I ran optB88-vdW calculations in CP2K on 8 films with (110) faces, and the table below collects their mean nearest-neighbour distance, surface energy and work function.

```
crystal     crystal structure    film  mean nearest-neighbour distance (Å)  surface energy (J/m²)  work function (eV)
In(110)                   bcc   8.1 Å                               3.3007                    0.4                 4.1
NaBi(110)              P4/mmm   4.9 Å                               3.2352                    0.3                 3.4
PtW(110)               P4/mmm  11.6 Å                               2.6658                    2.9                 4.9
TiZn(110)           CsCl type   4.4 Å                               2.6251                    1.8                 4.4
AlNi(110)           CsCl type   8.2 Å                               2.4457                    1.6                 5.0
SnS2(110)                Pa-3   9.0 Å                               2.4429                    0.1                 5.6
TaC(110)            rock salt   9.5 Å                               2.1673                    3.6                 4.4
TiMoN(110)             I4_1md   4.4 Å                               1.9720                    2.9                 3.9
```

The work function does not follow the mean nearest-neighbour distance in any clear way here. The work function is largest for SnS2(110) and smallest for NaBi(110), at 5.6 eV and 3.4 eV respectively.